### Computed density and volume per atom for crystals of space group Pm-3m

The density and volume per atom of the 9 crystals of space group Pm-3m in the following table are calculated values, obtained with PBEsol as implemented in VASP 6.6.1.

\begin{tabular}{lrr}
\hline
crystal & density (g/cm³) & volume per atom (Å³) \\
\hline
Nb3InN4 & 8.4 & 11.065 \\
ZrHf3C4 & 11.4 & 12.339 \\
Zn3NCl3 & 4.8 & 15.746 \\
Zr3AlN & 6.0 & 17.300 \\
GaCd3N & 7.4 & 18.972 \\
LaPb3S4 & 7.2 & 25.789 \\
Na3SbTe4 & 4.9 & 29.568 \\
Ca3AsP & 2.4 & 30.732 \\
K8TeSe3 & 2.4 & 38.640 \\
\hline
\end{tabular}

The volume per atom ranges from 11.065 Å³ for Nb3InN4 up to 38.640 Å³ for K8TeSe3. In general, a larger volume per atom goes along with a lower density in this set. This is not without exceptions. LaPb3S4, whose volume per atom of 25.789 Å³ is larger than that of Zn3NCl3 (15.746 Å³), has a density of 7.2 g/cm³, which is higher than the 4.8 g/cm³ of Zn3NCl3. Because density is mean atomic mass divided by volume per atom, the larger volume per atom of LaPb3S4 is more than offset by its heavier atoms, which average 111.1 u against 45.2 u for Zn3NCl3, making LaPb3S4 the denser of the two. Averaged over the 4 entries that contain nitrogen, the volume per atom is 15.771 Å³, compared with 27.414 Å³ for the rest.